## Crystals that contain silicon: formation energy, maximum atomic spin moment and volume per atom

We start from a table of 12 crystals that contain silicon. The columns give the formation energy, maximum atomic spin moment and volume per atom, which were obtained from PBE+U calculations run in VASP 6.6.1. Note the difference in kind here: the mean atomic mass comes from the formula alone, not from the calculations.

| crystal | formation energy (eV/atom) | mean atomic mass (u) | max. spin moment of an atom (μB) | volume per atom (Å³) |
|---|---|---|---|---|
| Li2Gd2Si3 (Cmcm) | −0.60 | 58.95 | 6.9 | 18.9 |
| Gd2Si3Ge (Pnma) | −0.47 | 78.56 | 6.9 | 20.8 |
| EuTl2RhSi2 (Imma) | −0.10 | 119.97 | 6.8 | 24.5 |
| EuAu3Si (P4/nmm) | −0.57 | 154.19 | 6.7 | 21.7 |
| Eu4Rh6RuSi6 (Im-3m) | −0.60 | 87.93 | 6.6 | 17.8 |
| MnSiO3 (C2/c) | −2.78 | 26.20 | 4.6 | 12.1 |
| MnCoSiO4 (Pnma) | −2.34 | 29.42 | 4.6 | 11.3 |
| FeAg5Si2O8 (C2) | −1.54 | 48.71 | 4.2 | 14.3 |
| CoAgSiO4 (C222_1) | −1.85 | 36.98 | 3.0 | 14.8 |
| SrCoSiO4 (Pnma) | −2.81 | 34.09 | 2.7 | 13.7 |
| Rb3VSi2O7 (Cmcm) | −2.67 | 36.58 | 1.9 | 14.8 |
| K2Ni2Si2O7 (P-31m) | −2.35 | 27.98 | 1.8 | 11.6 |

If we pick out the 7 crystals that contain oxygen, their mean maximum atomic spin moment is 3.3 μB, compared with 6.8 μB for the remaining ones. Now compare maximum atomic spin moment with formation energy. On the whole, the crystals with a larger maximum atomic spin moment are also the ones whose formation energy is higher. Compare MnSiO3 and CoAgSiO4. MnSiO3 has the larger maximum atomic spin moment, 4.6 μB against 3.0 μB. But its formation energy, −2.78 eV/atom, is lower than the −1.85 eV/atom of CoAgSiO4. SrCoSiO4 and K2Ni2Si2O7 also go against the tendency. The maximum atomic spin moment of SrCoSiO4 is larger (2.7 μB versus 1.8 μB), and still the formation energy of SrCoSiO4, at −2.81 eV/atom, is lower than that of K2Ni2Si2O7, at −2.35 eV/atom.